# Calculated Poisson's ratio and elastic constant C33 for crystals of space group P3m1 that contain sulfur

Here, 14 crystals of space group P3m1 that contain sulfur are listed with their Poisson's ratio and elastic constant C33. Each value was computed with PET-OMAD-S in UPET.

| crystal | Poisson's ratio | C33 (GPa) |
|---|---|---|
| Cd3Hg3SeS5 | 0.385 | 90.6 |
| Zn2Hg2TeS3 | 0.358 | 117.1 |
| Mg4TeSe2S | 0.383 | 65.7 |
| Zn3Be2Hg3S8 | 0.329 | 158.2 |
| Cd8TeSe3S4 | 0.371 | 85.5 |
| Cd4Hg2Se5S | 0.376 | 82.3 |
| Zn6Cd2SeS7 | 0.327 | 130.8 |
| In2CS | 0.298 | 130.8 |
| MgZn3Te2S2 | 0.317 | 96.6 |
| Mg2HgS3 | 0.371 | 86.3 |
| Zn2CdHgSe2S2 | 0.347 | 109.3 |
| Cd2HgS3 | 0.380 | 91.2 |
| Al2CS | 0.244 | 169.2 |
| Ga2CS | 0.242 | 156.0 |

The table spans values of the Poisson's ratio from 0.242 to 0.385. The top value is found for Cd3Hg3SeS5. The bottom value is found for Ga2CS. Crystals with a higher Poisson's ratio tend to have a lower elastic constant C33. This is a general trend and not a strict rule. One exception can be seen when Cd3Hg3SeS5 is compared with Cd4Hg2Se5S. Cd3Hg3SeS5 has the higher Poisson's ratio, 0.385 against 0.376. But its elastic constant C33 is higher, 90.6 GPa against 82.3 GPa. The mean Poisson's ratio differs between two groups. It is 0.261 for the 3 crystals that contain carbon. It is 0.359 for the others.